The table holds calculated surface energy and mean nearest-neighbour distance. It covers 10 films with (10-10) faces. The calculations used MACE-MPA-0 in MACE.

\begin{tabular}{lrrrr}
\hline
crystal & crystal structure & film & surface energy (J/m²) & mean nearest-neighbour distance (Å) \\
\hline
AlN(10-10) & P6\_3/mmc & 8.6 Å & 1.70 & 1.8810 \\
AlAuO2(10-10) & P6\_3/mmc & 5.1 Å & 0.79 & 1.9243 \\
LiGaPb2O6(10-10) & P-31m & 18.7 Å & 0.97 & 2.0192 \\
HfTiN2(10-10) & P-3m1 & 5.3 Å & 1.59 & 2.1118 \\
Nb2C(10-10) & CdI2 type & 13.5 Å & 2.72 & 2.1683 \\
NbC(10-10) & NiAs type & 10.7 Å & 2.29 & 2.2075 \\
Zr3C2N(10-10) & P-31m & 14.6 Å & 2.64 & 2.2690 \\
AlNi(10-10) & R-3m & 6.3 Å & 1.40 & 2.4299 \\
NiCu2Ag(10-10) & P-3m1 & 9.2 Å & 0.91 & 2.5114 \\
AuPt(10-10) & R-3m & 6.6 Å & 1.22 & 2.7653 \\
\hline
\end{tabular}

The mean nearest-neighbour distance is largest for AuPt(10-10), 2.7653 Å, and smallest for AlN(10-10), 1.8810 Å. In this table the surface energy and the mean nearest-neighbour distance show no clear relation.